## Results for crystals of space group P2_1/c that contain nitrogen: formation energy, volume per atom and maximum zone-centre phonon frequency without LO shift

For 6 crystals of space group P2_1/c that contain nitrogen, the formation energy, volume per atom and maximum zone-centre phonon frequency without LO shift were calculated with SevenNet-0 using SevenNet, and the results are collected in the table below.

```
crystal  formation energy (eV/atom)  volume per atom (Å³)  max. phonon at Γ, no LO shift (cm⁻¹)
MgGeN2                      -0.5610                 12.64                                737.36
TaSN                        -0.8823                 13.51                                631.69
GeSnN2                       0.0683                 16.74                                646.46
Mg3N2O8                     -1.2563                 11.10                                977.62
CdGeN2                       0.0686                 14.46                                691.04
TaNO                        -1.9692                 10.92                                729.65
```

In terms of formation energy, the extremes are CdGeN2 (0.0686 eV/atom) and TaNO (-1.9692 eV/atom). Sorting the table by volume per atom shows the formation energy generally increasing as well, with some exceptions. For TaSN and MgGeN2 the pattern is reversed: TaSN has the larger volume per atom (13.51 Å³ vs 12.64 Å³) but the lower formation energy (-0.8823 eV/atom vs -0.5610 eV/atom).